Table of ionisation energy and band gap for films that contain oxygen

The table lists the ionisation energy and band gap of 9 films that contain oxygen, calculated with r2SCAN in VASP.

\begin{tabular}{lrrrr}
\hline
crystal & crystal structure & film & ionisation energy (eV) & band gap (eV) \\
\hline
Sr2HfSnO6(100) & I4/m & 5.7 Å & 5.626 & 3.5 \\
LuGaO3(11-20) & R3c & 10.8 Å & 6.870 & 3.4 \\
ZrTiO4(001) & P2\_1 & 15.4 Å & 4.380 & 3.0 \\
Li2TiO3(010) & C2/c & 4.3 Å & 6.315 & 2.6 \\
NaHO(010) & P2\_1/m & 5.1 Å & 4.438 & 3.1 \\
SnSiO4(100) & Pmn2\_1 & 8.9 Å & 6.631 & 1.0 \\
HfO2(010) & P2\_1/c & 10.3 Å & 3.772 & 2.3 \\
Sr2TiSnO6(100) & I4/m & 11.2 Å & 6.531 & 3.2 \\
GeO2(001) & P4\_12\_12 & 9.0 Å & 8.342 & 2.7 \\
\hline
\end{tabular}

Across this table, the ionisation energy gives no clear guide to the band gap.